Calculated minimum optical phonon frequency, density, volume per atom and maximum zone-centre phonon frequency without LO shift for crystals of space group I-42m

For 16 crystals of space group I-42m, the minimum optical phonon frequency, density, volume per atom and maximum zone-centre phonon frequency without LO shift were calculated with SevenNet-l3i5+D3(BJ), using SevenNet 0.13.0, and are collected in the following table.

| crystal | min. optical phonon at Γ (cm⁻¹) | density (g/cm³) | volume per atom (Å³) | max. phonon at Γ, no LO shift (cm⁻¹) |
|---|---|---|---|---|
| LuScIn2O6 | -322.35 | 7.1 | 12.820 | 901 |
| LuScAl2O6 | -252.86 | 6.4 | 9.557 | 825 |
| NaLaHf2O6 | -119.74 | 7.7 | 13.263 | 818 |
| NaLaTi2O6 | -75.54 | 5.1 | 11.533 | 813 |
| NaLaZr2O6 | -129.63 | 5.3 | 13.725 | 804 |
| YScAl2O6 | -229.43 | 4.8 | 9.739 | 782 |
| ScAl2BiO6 | -209.39 | 6.7 | 10.012 | 755 |
| NaLaSn2O6 | -138.49 | 6.3 | 13.065 | 742 |
| LaScAl2O6 | -192.53 | 5.5 | 10.162 | 740 |
| Zr3HfO8 | 60.26 | 7.1 | 11.383 | 686 |
| NaLaPb2O6 | -162.00 | 7.6 | 14.628 | 586 |
| Li2CdGeSe4 | 43.01 | 4.5 | 23.938 | 371 |
| ZnAg2SnS4 | 45.02 | 4.8 | 22.646 | 324 |
| CdAg2GeSe4 | 18.04 | 5.7 | 26.203 | 260 |
| CdCu2GeSe4 | 39.59 | 5.7 | 22.886 | 259 |
| CdAu2GeSe4 | -37.19 | 7.0 | 26.361 | 216 |

Where the maximum zone-centre phonon frequency without LO shift is higher, the minimum optical phonon frequency is mostly lower. An exception is seen with NaLaTi2O6 and LaScAl2O6: NaLaTi2O6 has the higher maximum zone-centre phonon frequency without LO shift (813 cm⁻¹ against 740 cm⁻¹), yet its minimum optical phonon frequency (-75.54 cm⁻¹) is higher than that of LaScAl2O6 (-192.53 cm⁻¹). Of all crystals listed, Zr3HfO8 has the highest minimum optical phonon frequency, at 60.26 cm⁻¹, and LuScIn2O6 the lowest, at -322.35 cm⁻¹. Negative entries in the phonon table are used to mark imaginary frequencies, and such a frequency indicates that the structure is not stable in this form. These results say nothing about whether each crystal can be made, and some of the crystals exist only on paper.